Calculated with rev-vdW-DF2 in VASP, the maximum atomic spin moment, change in volume per atom, distance to the site's neighbours and maximum gap near the Fermi level of 6 point defects in crystals that contain nitrogen are collected in the table below.

```
crystal	crystal structure	defect	max. spin moment of an atom (μB)	change in volume (%)	mean distance to neighbours (Å)	max. gap near the Fermi level (eV)
ReNCl4	I4	S-doped, cell of 24 atoms	0.3	5.272	2.090	0.83
BN	Fmm2	C-doped, +0.75% biaxial strain in the (010) plane, cell of 24 atoms	0.3	-0.742	1.515	2.11
InB5N6	Cm	16.7% C	0.3	3.784	1.582	0.69
AlB3N4	Pm	Hg-doped, cell of 32 atoms	0.3	5.268	2.194	1.59
AlBN2	Cm	C-doped, cell of 32 atoms	0.3	1.375	1.543	1.44
H6C6Br3N	P2_1/m	S-doped, cell of 32 atoms	0.3	-1.440	1.707	2.46
```

Maximum gap near the Fermi level ranges from 0.69 eV for InB5N6 with 16.7% C up to 2.46 eV for S-doped H6C6Br3N. Crystals with a larger change in volume per atom mostly have a smaller maximum gap near the Fermi level, though not in every case. Compare S-doped ReNCl4 with InB5N6 with 16.7% C. The change in volume per atom of S-doped ReNCl4 is larger (5.272 % against 3.784 %), yet its maximum gap near the Fermi level (0.83 eV) is larger than that of InB5N6 with 16.7% C (0.69 eV). For S-doped ReNCl4 and Hg-doped AlB3N4, change in volume per atom is almost identical at 5.272 % and 5.268 %, whereas maximum gap near the Fermi level differs clearly, at 0.83 eV and 1.59 eV.